# Crystals of two elements, calculated bulk modulus, Poisson's ratio and shear modulus

This table covers 11 crystals of two elements. Listed are bulk modulus, Poisson's ratio and shear modulus, calculated at the TPSS level with VASP.

```
crystal    structure  bulk modulus (GPa)  Poisson's ratio  shear modulus (GPa)
GaP      zinc blende               79.30             0.23                   53
SnTe       rock salt               42.25             0.23                   28
GaAs     zinc blende               63.86             0.23                   42
AlAs     zinc blende               70.60             0.26                   41
AlP      zinc blende               85.80             0.26                   48
SnSe       rock salt               51.98             0.27                   29
InP      zinc blende               60.06             0.28                   31
InAs     zinc blende               50.33             0.29                   25
BaCl2       fluorite               29.49             0.32                   12
BaI2        fluorite               19.33             0.33                    8
CdSe     zinc blende               57.11             0.38                   15
```

Poisson's ratio shows no steady trend down the group: AlAs 0.26, GaAs 0.23, InAs 0.29. Shear modulus generally runs against Poisson's ratio: crystals whose Poisson's ratio is higher mostly have a lower shear modulus. The tendency does not hold for AlAs and SnTe. With Poisson's ratio values of 0.26 and 0.23, the shear modulus of AlAs is higher: 41 GPa against 28 GPa.